We use GPAW to calculate, with WC, the ionisation energy and electron affinity of 19 films with (100) faces. The table collects the results. r2SCAN supplies the relaxed structures on which these calculations rest.

| crystal | crystal structure | film | ionisation energy (eV) | electron affinity (eV) |
|---|---|---|---|---|
| CdSn4Se5(100) | I4/m | 14.0 Å | 4.2 | 3.92 |
| Ga2AgAsSe2(100) | I-4m2 | 4.0 Å | 4.3 | 4.25 |
| SiGe(100) | Ama2 | 9.8 Å, H-capped | 4.4 | 3.39 |
| Zn4TeSe2S(100) | I-42m | 14.2 Å | 4.7 | 3.95 |
| BaH2(100) | Pnma | 13.3 Å | 4.7 | 2.09 |
| Al4InSb4P(100) | I-4 | 14.4 Å | 4.8 | 4.29 |
| CdPb2S3(100) | Immm | 4.0 Å | 4.8 | 2.96 |
| PbSbS2Br(100) | C2/m | 6.8 Å | 4.8 | 4.63 |
| Cd2TeSe(100) | P4/nmm | 8.3 Å | 4.9 | 3.88 |
| Ga2In3As5(100) | Imm2 | 6.3 Å | 5.0 | 4.47 |
| MgHg2Te3(100) | I-4m2 | 6.9 Å | 5.1 | 4.00 |
| AlInAsP(100) | Pmn2_1 | 10.2 Å | 5.3 | 4.27 |
| MgZn2Te3(100) | Imm2 | 10.9 Å | 5.4 | 3.45 |
| Cd3TeSeS(100) | Imm2 | 6.5 Å | 5.4 | 4.17 |
| Ag2S3(100) | Fdd2 | 6.0 Å | 5.5 | 4.69 |
| GaTlSe2(100) | I4/mcm | 15.9 Å | 5.6 | 4.99 |
| TiWO5(100) | Pmn2_1 | 5.7 Å | 7.0 | 5.47 |
| TiO2(100) | rutile | 9.2 Å | 7.7 | 5.27 |
| SiGeO4(100) | Cmmm | 15.3 Å | 7.9 | 5.21 |

We find the largest electron affinity for TiWO5(100), at 5.47 eV, and the smallest electron affinity for BaH2(100), at 2.09 eV. Where the electron affinity is larger, the ionisation energy tends to be higher too. Al4InSb4P(100) and MgZn2Te3(100) break the tendency. The electron affinity is larger for Al4InSb4P(100) (4.29 eV, against 3.45 eV), while the ionisation energy is lower for Al4InSb4P(100) (4.8 eV, against 5.4 eV). Splitting the table, we find a mean electron affinity of 5.32 eV among the 3 crystals that contain oxygen and 3.96 eV among the remaining ones.